We consider here 10 crystals that contain nitrogen, whose minimum direct gap and volume per atom were computed with vdW-DF-cx in SIESTA and are listed in the table that follows.

| crystal | structure | minimum direct gap (eV) | volume per atom (Å³) |
|---|---|---|---|
| AlBN2 | Amm2 | 3.06 | 10.2 |
| BN | R3m | 4.58 | 8.6 |
| AlIn2N3 | I-4m2 | 0.53 | 13.9 |
| Si3N4 | Fd-3m | 3.26 | 8.4 |
| AlB2N3 | Cm | 2.22 | 9.4 |
| InBAsN | P-6m2 | 0.77 | 18.0 |
| GaN | zinc blende | 1.65 | 11.7 |
| ZnGeN2 | Pna2_1 | 1.79 | 11.6 |
| Sc2AlGaN4 | P4/mmm | 0.77 | 10.4 |
| ScGaN2 | R-3m | 2.78 | 10.5 |

The minimum direct gap is largest for BN, with 4.58 eV, and smallest for AlIn2N3, with 0.53 eV. The minimum direct gap and the volume per atom broadly move in opposite directions: where the one is larger, the other is usually smaller. Compare ZnGeN2 with Sc2AlGaN4: the minimum direct gap is larger for ZnGeN2 (1.79 eV, against 0.77 eV), whereas the volume per atom is larger (11.6 Å³, against 10.4 Å³).